Values of formation energy, band gap on the k-point mesh and maximum atomic spin moment for crystals that contain oxygen

We calculated formation energy, band gap on the k-point mesh and maximum atomic spin moment for 13 crystals that contain oxygen. The method was PBE+U and the program was VASP. The results are collected in the table below. Zero stands for any gap under 0.1 eV. Keep in mind that the mean atomic mass is fixed by the formula. It is not an outcome of the calculations.

```
crystal       structure  formation energy (eV/atom)  gap on the k-point mesh (eV)  max. spin moment of an atom (μB)  mean atomic mass (u)
CrBO3              R-3c                       -2.62                          2.52                              2.97                  22.2
MgMnSiO4           Pnma                       -2.92                          3.20                              4.64                  24.5
Ca3LiVO6           R-3c                       -2.97                          2.00                              0.00                  24.9
MgV2O5             Cmcm                       -2.64                          2.45                              1.06                  25.8
SrLi2V2O7          Cmcm                       -2.56                          0.46                              0.00                  26.3
MnCr2As2O10        Fddd                       -1.81                          0.00                              4.68                  31.3
K2MnNiO3     P2_12_12_1                       -1.47                          1.20                              4.54                  34.3
MnNi2Cu3O6        P-3m1                       -1.16                          0.00                              4.12                  38.2
Mn2RuO4            Cmce                       -1.57                          0.00                              4.59                  39.3
Mn2Cu3PdO6           C2                       -1.24                          0.00                              4.01                  41.9
V3TlO2F6         P2_1/c                       -2.75                          1.85                              1.95                  41.9
Sr3FeRu2O9         Cmcm                       -2.29                          0.00                              4.22                  44.3
Gd2MgTiO6        P2_1/c                       -3.65                          3.24                              6.84                  48.3
```

The 3 crystals that contain magnesium have a mean band gap on the k-point mesh of 2.96 eV. For the rest, the mean is 0.80 eV. For most crystals here, the formation energy and the band gap on the k-point mesh change in opposite directions. A higher formation energy usually comes with a smaller band gap on the k-point mesh. Not every pair fits. Compare K2MnNiO3 (formation energy -1.47 eV/atom, band gap on the k-point mesh 1.20 eV) with Sr3FeRu2O9 (formation energy -2.29 eV/atom, band gap on the k-point mesh 0.00 eV). The formation energy is higher for K2MnNiO3, and yet the band gap on the k-point mesh is larger.